## Results for films that contain zirconium: work function, density of states near the Fermi level and surface energy

Listed below are the work function, density of states near the Fermi level and surface energy of 12 films that contain zirconium. All values were calculated at the PBEsol level, with CP2K 2026.2 used throughout.

| crystal | crystal structure | film | work function (eV) | DOS within 0.2 eV of the Fermi level (states/eV per atom) | surface energy (J/m²) |
|---|---|---|---|---|---|
| ZrTiSi4(010) | Amm2 | 7.2 Å | 4.5 | 0.6 | 2.154 |
| Zr4ZnPt(100) | C2/m | 21.7 Å | 4.2 | 1.0 | 2.215 |
| ZrTiSn2(100) | Pmn2_1 | 8.5 Å | 4.0 | 0.8 | 1.202 |
| ZrTi2WC4(11-20) | R-3m | 7.8 Å | 4.0 | 0.3 | 3.372 |
| ZrRuAs(10-10) | P-62m | 22.7 Å | 3.8 | 0.7 | 2.277 |
| ZrNb3C2N2(11-20) | P3m1 | 4.6 Å | 3.7 | 0.7 | 3.167 |
| ZrHfTi4N6(100) | C2/m | 4.6 Å | 3.6 | 0.5 | 3.226 |
| ZrVC2(110) | P4/mmm | 4.4 Å | 3.4 | 0.6 | 1.509 |
| Zr3Hf3SiC2N3(010) | Cm | 5.0 Å | 3.3 | 0.4 | 3.425 |
| ZrHfCN(11-20) | R3m | 9.7 Å | 3.3 | 0.4 | 3.432 |
| ZrTi4N5(001) | Immm | 15.1 Å | 3.1 | 0.4 | 2.933 |
| ZrPtSi2(010) | Pmc2_1 | 13.9 Å | 3.1 | 0.7 | 2.541 |

Of all entries, ZrHfCN(11-20) has the highest surface energy and ZrTiSn2(100) the lowest, with 3.432 J/m² and 1.202 J/m² respectively. Where the surface energy is higher, the density of states near the Fermi level is mostly lower. ZrRuAs(10-10) goes against this: its surface energy is higher than that of ZrVC2(110) (2.277 J/m² against 1.509 J/m²), yet its density of states near the Fermi level is higher (0.7 states/eV per atom against 0.6 states/eV per atom). A mean surface energy of 3.237 J/m² is obtained for the 5 crystals that contain nitrogen, compared with 2.181 J/m² for the rest.